### Computed Fermi velocity and density of states near the Fermi level for a set of crystals of the NiAs type

This step of the workflow collects the Fermi velocity and density of states near the Fermi level of 9 crystals of the NiAs type, each calculated with PBE using CP2K. The calculations start from structures that were relaxed earlier with LDA.

| crystal | mean Fermi velocity (×10⁵ m/s) | DOS within 0.2 eV of the Fermi level (states/eV per atom) |
|---|---|---|
| AuSn | 11.3 | 0.32 |
| GeSn | 11.2 | 0.50 |
| HfP | 5.2 | 0.47 |
| NbN | 5.0 | 0.19 |
| CrP | 3.6 | 0.59 |
| NbP | 3.6 | 0.42 |
| TiP | 3.5 | 0.72 |
| TiS | 2.8 | 0.57 |
| VP | 2.6 | 0.60 |

The Fermi velocity mostly runs against the density of states near the Fermi level, so that a higher density of states near the Fermi level tends to come with a lower Fermi velocity. This does not hold for GeSn and NbN. Although GeSn has the higher density of states near the Fermi level of the two (0.50 states/eV per atom against 0.19 states/eV per atom), its Fermi velocity is higher, at 11.2 ×10⁵ m/s against 5.0 ×10⁵ m/s. If only the 5 crystals that contain phosphorus are considered, the mean density of states near the Fermi level is 0.56 states/eV per atom. The remaining crystals give a mean of 0.40 states/eV per atom.